Below are 11 point defects in crystals that contain oxygen with their maximum gap near the Fermi level, distance to the site's neighbours and change in volume per atom. The values come from calculations with PBEsol, run in the unnamed plane-wave code.

<table>
<tr><th>crystal</th><th>crystal structure</th><th>defect</th><th>max. gap near the Fermi level (eV)</th><th>mean distance to neighbours (Å)</th><th>change in volume (%)</th></tr>
<tr><td>MgO</td><td>rock salt</td><td>3.7% Nb</td><td>4.0</td><td>2.211</td><td>1.335</td></tr>
<tr><td>WO3</td><td>P6/mmm</td><td>3.7% Si</td><td>1.2</td><td>1.648</td><td>2.335</td></tr>
<tr><td>Sr2NbAlO6</td><td>Fm-3m</td><td>Ge-doped, cell of 40 atoms</td><td>3.1</td><td>1.885</td><td>0.476</td></tr>
<tr><td>ScTaO4</td><td>Pnc2</td><td>Hf-doped, cell of 24 atoms</td><td>3.4</td><td>2.083</td><td>0.425</td></tr>
<tr><td>ZrSiO4</td><td>I4_1/amd</td><td>12.5% Sc</td><td>4.7</td><td>2.220</td><td>0.031</td></tr>
<tr><td>SrLu2O4</td><td>Cmcm</td><td>In-doped, cell of 28 atoms</td><td>1.4</td><td>2.585</td><td>0.090</td></tr>
<tr><td>YVO4</td><td>I4_1/a</td><td>Ta-doped, cell of 24 atoms</td><td>2.8</td><td>1.864</td><td>1.572</td></tr>
<tr><td>LiAlO2</td><td>P4_12_12</td><td>12.5% Mg</td><td>4.2</td><td>2.010</td><td>3.039</td></tr>
<tr><td>SnO2</td><td>Cmmm</td><td>Bi-doped, +1% biaxial strain in the (110) plane, cell of 24 atoms</td><td>0.7</td><td>2.179</td><td>1.527</td></tr>
<tr><td>Mg3ZnO4</td><td>R-3m</td><td>F-doped, cell of 32 atoms</td><td>2.6</td><td>2.239</td><td>2.561</td></tr>
<tr><td>GaInO3</td><td>R3</td><td>12.5% Zn</td><td>1.7</td><td>1.914</td><td>-1.426</td></tr>
</table>

The distance to the site's neighbours does not follow the change in volume per atom in any clear way. Of these crystals, In-doped SrLu2O4 has the largest distance to the site's neighbours, at 2.585 Å. WO3 with 3.7% Si has the smallest distance to the site's neighbours, at 1.648 Å.